Calculated values for crystals with the spinel structure, density, minimum direct gap and lattice parameter a

This memo covers 12 crystals with the spinel structure. Their density, minimum direct gap and lattice parameter a come from PBEsol calculations run in VASP and are given in the table that follows.

```
crystal   density (g/cm³)  minimum direct gap (eV)  a (Å)
Lu2HgS4             6.817                    0.241  10.98
Sc2CdSe4            4.923                    0.335  11.18
Sc2CdS4             3.605                    0.791  10.68
MgRh2O4             6.309                    1.048   8.52
Mg2SiS4             2.621                    1.191  10.13
Y2MgSe4             4.479                    1.218  11.54
SiSn2N4             6.688                    1.506   8.61
MgIn2S4             4.079                    1.742  10.76
Ga2CdO4             6.513                    1.796   8.64
Sc2CdO4             4.886                    2.785   8.98
Li2MoO4             3.902                    3.958   8.40
Mg2SiO4             3.547                    4.934   8.08
```

The minimum direct gap spans a range from 0.241 eV for Lu2HgS4 up to 4.934 eV for Mg2SiO4. In most rows, a larger lattice parameter a is paired with a smaller minimum direct gap. Treat this as a tendency, not a rule. When MgIn2S4 and MgRh2O4 are compared, the tendency is reversed: MgIn2S4 has the larger lattice parameter a, 10.76 Å against 8.52 Å, yet its minimum direct gap is larger, 1.742 eV against 1.048 eV.